**Crystals that contain beryllium: density and volume per atom**

We calculated the density and volume per atom of 12 crystals that contain beryllium with PBE, using the unnamed plane-wave code. The results are shown in the table below. The column with the mean atomic mass is different from the others, because it depends only on the formula and not on any calculation.

| crystal | structure | density (g/cm³) | volume per atom (Å³) | mean atomic mass (u) |
|---|---|---|---|---|
| BeCd2S3 | Imm2 | 4.235 | 21.57 | 55.00 |
| Be2Sb | I4/mmm | 4.706 | 16.44 | 46.59 |
| Be2CdSe3 | Cmc2_1 | 4.921 | 20.66 | 61.22 |
| NaBe6Hg | Fm-3m | 4.880 | 11.81 | 34.71 |
| Be3S5 | R-3m | 2.222 | 17.50 | 23.42 |
| Be4Se3 | Cmmm | 3.386 | 19.12 | 38.99 |
| BeGe | P-3m1 | 4.446 | 15.24 | 40.82 |
| Ca2Be | P6/mmm | 1.921 | 25.69 | 29.72 |
| Be3Te2Se | Imm2 | 4.795 | 20.85 | 60.20 |
| Be3TeSe2 | I4mm | 4.355 | 19.86 | 52.10 |
| Be3B2 | P-3m1 | 2.175 | 7.43 | 9.73 |
| BeCd2S3 | Cmc2_1 | 4.270 | 21.39 | 55.00 |

Among these crystals, the density is highest for Be2CdSe3, where it reaches 4.921 g/cm³. It is lowest for Ca2Be, at 1.921 g/cm³. There is a tendency in the table: where the density is higher, the mean atomic mass is usually higher as well. It is a tendency, not a strict law, so some crystals may not follow it. We can see an exception when we compare NaBe6Hg with BeCd2S3 (Imm2). NaBe6Hg has the higher density (4.880 g/cm³ against 4.235 g/cm³), and yet its mean atomic mass of 34.71 u is lower than the 55.00 u of BeCd2S3 (Imm2). At first it may seem odd that BeCd2S3 (Imm2) is less dense than NaBe6Hg while having heavier atoms. The explanation lies in the space each atom occupies: 21.57 Å³ in BeCd2S3 (Imm2) against 11.81 Å³ in NaBe6Hg. Since density is mean atomic mass over volume per atom, this is enough to make BeCd2S3 (Imm2) the less dense crystal. Be2CdSe3 and NaBe6Hg have nearly the same density, 4.921 g/cm³ and 4.880 g/cm³, but their mean atomic mass differs clearly: 61.22 u against 34.71 u.